For 9 crystals of space group P3m1, the shear modulus, elastic constant C11 and formation energy were computed with PET-OMAD-S in UPET 0.3.1, and the results appear in the table.

```
crystal      shear modulus (GPa)  C11 (GPa)  formation energy (eV/atom)
Ga2InBi2Sb                    18      68.68                      0.0129
TiMo3CN3                     197     543.45                     −0.8131
ZrTa3Al2C2                   110     294.40                     −0.6220
Ga2In4Sb5As                   21      72.50                     −0.0900
LaYS3                         18      87.73                     −1.9977
InBSb2                        22      70.12                      0.4151
Ga5InP6                       40     130.45                     −0.3455
Al2GaSbAs2                    33     106.29                     −0.2558
Al2B6AsP7                     74     208.06                     −0.2241
```

Where the formation energy was higher, the elastic constant C11 was usually lower. A counterexample came from Al2B6AsP7 and LaYS3: with −0.2241 eV/atom the formation energy of Al2B6AsP7 was higher than the −1.9977 eV/atom of LaYS3, but its elastic constant C11 of 208.06 GPa was higher than 87.73 GPa. At one end of the range was InBSb2, with a formation energy of 0.4151 eV/atom. At the other was LaYS3, with −1.9977 eV/atom. The mean formation energy was 0.0205 eV/atom for the 4 crystals that contain antimony and −0.8005 eV/atom for the remainder.